The table below contains 11 films with (001) faces, together with their work function and density of states near the Fermi level as calculated in VASP with RPBE. The structures entering these calculations were taken from an earlier relaxation with PBEsol.

```
crystal        crystal structure                     film  work function (eV)  DOS within 0.2 eV of the Fermi level (states/eV per atom)
CaSi(001)                   Cmcm                    5.8 Å                3.38                                                      1.101
Ti2Si3Ge(001)               P2/c                    8.6 Å                3.69                                                      0.675
In4Au(001)                  Ccce                   12.8 Å                3.76                                                      0.454
MnSe(001)              rock salt                   13.1 Å                3.85                                                      0.607
ZnGa3Au4(001)                  –  13 Å, Zn at the surface                4.03                                                      0.288
AuSn4(001)                  Ccce                   13.0 Å                4.05                                                      0.467
GaAu(001)                      –  13 Å, Ga at the surface                4.13                                                      0.343
AlGa3Au4(001)                  –  13 Å, Al at the surface                4.17                                                      0.344
RuO2(001)                 rutile                    4.6 Å                4.24                                                      0.655
Co(001)                      fcc                   13.8 Å                4.44                                                      1.125
CuAsS(001)                  Pnma                   10.7 Å                4.71                                                      0.426
```

The density of states near the Fermi level ranges from 0.288 states/eV per atom for ZnGa3Au4(001) to 1.125 states/eV per atom for Co(001). Knowing the work function of a crystal in this table gives no clear indication of its density of states near the Fermi level. The mean density of states near the Fermi level is 0.379 states/eV per atom for the 5 crystals that contain gold and 0.765 states/eV per atom for the others.